## Crystals that contain gallium compared by minimum direct gap, effective electron mass, formation energy and effective hole mass

Using VASP and PBEsol, I worked out the minimum direct gap, effective electron mass, formation energy and effective hole mass of 6 crystals that contain gallium. The results are gathered in the table.

```
crystal          structure  minimum direct gap (eV)  electron mass (mₑ)  formation energy (eV/atom)  hole mass (mₑ)
VGaC2                   Cm                      0.7               1.523                       0.414           2.392
ScGaB2N4             P-42m                      2.5               1.123                      −0.765           1.207
YAl2GaN4            I4/mmm                      1.7               0.218                      −0.946           0.431
TaGaPt        half-Heusler                      1.0               0.189                      −0.583           0.250
Al2GaInSbAs3          Amm2                      0.4               0.057                      −0.269           0.113
Ga3AlAs4              Pmm2                      0.8               0.048                      −0.343           0.113
```

I see a general tendency for the formation energy to be lower when the minimum direct gap is larger. It is a tendency, not a law. The tendency does not hold for VGaC2 compared with Al2GaInSbAs3. Although the minimum direct gap of VGaC2 is larger (0.7 eV against 0.4 eV), its formation energy, 0.414 eV/atom, is higher than the −0.269 eV/atom of Al2GaInSbAs3. The highest formation energy in the table belongs to VGaC2, at 0.414 eV/atom, and the lowest to YAl2GaN4, at −0.946 eV/atom.